Computed effective electron mass and effective hole mass for crystals that contain zinc

The effective electron mass and effective hole mass in this table rest on calculations with GLLB-SC in GPAW and cover 9 crystals that contain zinc. A separate method, r2SCAN, supplies the relaxed crystal structures used here. The formula of each crystal fixes its mean atomic mass, so this column is not a calculated result.

```
crystal            mean atomic mass (u)  electron mass (mₑ)  hole mass (mₑ)
ZnCdSeS (P3m1)                       72               0.142           0.408
Zn3HgSe4 (P3m1)                      89               0.079           0.259
Zn2SeS (P3m1)                        60               0.163           0.388
Zn2Pb2SeS3 (P3m1)                    90               0.790           0.750
ZnCd5SeS5 (Cm)                       72               0.159           0.463
Zn2CdHg2PbS6 (P1)                    87               0.471           0.650
ZnHgS2 (R3m)                         83               0.113           0.291
Zn6Te3Se2S (P3m1)                    80               0.131           0.295
ZnCd3SeS3 (Pm)                       72               0.154           0.384
```

A larger effective hole mass generally goes along with a larger effective electron mass in this table, although the trend is not strict. Against the trend, the effective electron mass of ZnCdSeS is smaller than that of Zn2SeS, 0.142 mₑ against 0.163 mₑ, although its effective hole mass is larger, 0.408 mₑ against 0.388 mₑ. At 0.750 mₑ, the effective hole mass of Zn2Pb2SeS3 is the largest in the table. The smallest effective hole mass belongs to Zn3HgSe4, with 0.259 mₑ.